For 12 crystals of four elements we give the mean nearest-neighbour distance and density. All values were computed with MACE-MPA-0 using MACE.

| crystal | mean nearest-neighbour distance (Å) | density (g/cm³) |
|---|---|---|
| RbKLa2Te4 (C2/m) | 3.353 | 4.618 |
| InCuAsCl (R3m) | 2.476 | 4.622 |
| ZnBeTeSe (Pmm2) | 2.402 | 5.024 |
| Ga4AsPN2 (Pmm2) | 2.136 | 5.170 |
| BaSrTi2O6 (I4mm) | 2.084 | 5.374 |
| YAlCo3Si (P6/mmm) | 2.428 | 6.197 |
| HfTi2WO8 (P2) | 1.971 | 6.290 |
| La2TiZnO6 (Fm-3m) | 2.116 | 6.522 |
| Zr2HfVO8 (Pmm2) | 2.039 | 6.691 |
| Ti2WSi2Ge4 (C2) | 2.603 | 7.699 |
| MnFe2Co3Ni2 (Pmmm) | 2.492 | 8.399 |
| NiPtRu2Ge4 (Pm) | 2.454 | 10.136 |

The mean nearest-neighbour distance does not follow the density in any evident way in these data. Of all the entries, NiPtRu2Ge4 has the highest density, at 10.136 g/cm³. The lowest is that of RbKLa2Te4, at 4.618 g/cm³.